**Calculation of elastic constant C11, elastic constant C13 and elastic constant C12 for crystals of space group P-3m1**

The elastic constant C11, elastic constant C13 and elastic constant C12 of 11 crystals of space group P-3m1 have been calculated with SevenNet-l3i5, using SevenNet. The results are collected in the following table.

| crystal | C11 (GPa) | C13 (GPa) | C12 (GPa) |
|---|---|---|---|
| ScGa2InSe6 | 59.2 | 10.39 | 20 |
| HgSnPb4Se6 | 60.3 | 39.56 | 48 |
| ScGa2InS6 | 95.5 | 63.47 | 65 |
| ScGaCu2O4 | 191.4 | 106.70 | 82 |
| Hf8Al4CN3 | 214.7 | 104.56 | 105 |
| AlGaAu2O4 | 243.3 | 112.55 | 111 |
| LuScAl2O6 | 284.4 | 142.80 | 133 |
| ScGa2InO6 | 259.8 | 124.77 | 135 |
| MnNi9Pt2 | 319.9 | 124.24 | 153 |
| GdInO3 | 178.4 | 94.76 | 178 |
| Hf2CrN3 | 488.4 | 220.33 | 286 |

Crystals with a higher elastic constant C13 tend to have a higher elastic constant C11 as well. This tendency is not followed by ScGaCu2O4 and Hf8Al4CN3. Although ScGaCu2O4 has the higher elastic constant C13 (106.70 GPa, compared with 104.56 GPa for Hf8Al4CN3), its elastic constant C11 of 191.4 GPa is lower than the 214.7 GPa of Hf8Al4CN3.